The table lists maximum shift of a host atom and defect formation energy for 10 carbon vacancies. All values were calculated with SevenNet-0 in SevenNet 0.13.0.

| crystal | crystal structure | defect | max. shift of a host atom (Å) | defect formation energy (eV) |
|---|---|---|---|---|
| SrC2 | C2/c | C vacancy, cell of 23 atoms | 0.30 | 2.665 |
| Si5GeC4 | Imm2 | C vacancy (site 1 of 2), cell of 29 atoms | 0.34 | 1.588 |
| VGaC2 | R3m | C vacancy (next to 3 Ga and 1 V), cell of 27 atoms | 0.35 | -1.267 |
| Si4SnC5 | R3m | C vacancy (site 5 of 5), cell of 39 atoms | 0.45 | 2.105 |
| Ti3W3C5 | Cm | C vacancy (site 2 of 3), cell of 32 atoms | 0.08 | 0.677 |
| HfNbC2 | P4/mmm | C vacancy (next to 4 Hf and 2 Nb), cell of 31 atoms | 0.11 | 1.332 |
| HfTa3WC5 | R3m | C vacancy (site 4 of 5), cell of 29 atoms | 0.08 | -0.319 |
| TiSiC2 | P3m1 | C vacancy (site 6 of 8), cell of 47 atoms | 0.05 | 0.997 |
| TaNbC2 | P4/mmm | C vacancy (next to 2 Nb and 4 Ta), cell of 31 atoms | 0.10 | 0.511 |
| Ga3InC3 | P-6m2 | C vacancy (5-fold site), cell of 27 atoms | 0.21 | -0.606 |

The defect formation energy is highest for the C vacancy in SrC2 and lowest for the C vacancy in VGaC2, at 2.665 eV and -1.267 eV respectively. In this table, maximum shift of a host atom and defect formation energy show no clear relation. The energies assume neutral defects and atoms exchanged with the pure elements.